**Crystals of space group Cm: effective electron mass and minimum direct gap**

Calculated with mBJ in VASP 6.6.1, the effective electron mass and minimum direct gap of 11 crystals of space group Cm are summarized in the following table. Prior to these calculations, all structures were relaxed with PBEsol. Mean atomic masses were taken from the formulas and are not results of the calculations.

```
crystal,electron mass (mₑ),minimum direct gap (eV),mean atomic mass (u)
In2SiGeO7,0.40,4.819,40
AlIn2N3,0.20,1.600,50
AlIn2As3,0.09,1.226,80
Zr3GeO8,1.11,4.976,40
Sc2Sn2Te4Se,0.84,0.924,102
Cd3Hg3SeS5,0.16,1.194,98
NaLiAs2Se4,0.12,0.739,62
Mg3Zn5O8,0.39,3.330,33
AlIn2Sb3,0.07,0.907,104
AlIn2P3,0.33,2.251,58
Al7InN8,0.37,3.552,26
```

Among the crystals listed, the largest effective electron mass is found for Zr3GeO8, at 1.11 mₑ, while AlIn2Sb3 has the smallest, at 0.07 mₑ. With few exceptions, the minimum direct gap is larger where the effective electron mass is larger. Exceptions do occur. Sc2Sn2Te4Se has a larger effective electron mass than AlIn2P3 (0.84 mₑ against 0.33 mₑ), yet its minimum direct gap is smaller (0.924 eV against 2.251 eV). A mean effective electron mass of 0.63 mₑ is found for the 3 crystals that contain oxygen, and one of 0.27 mₑ for all others.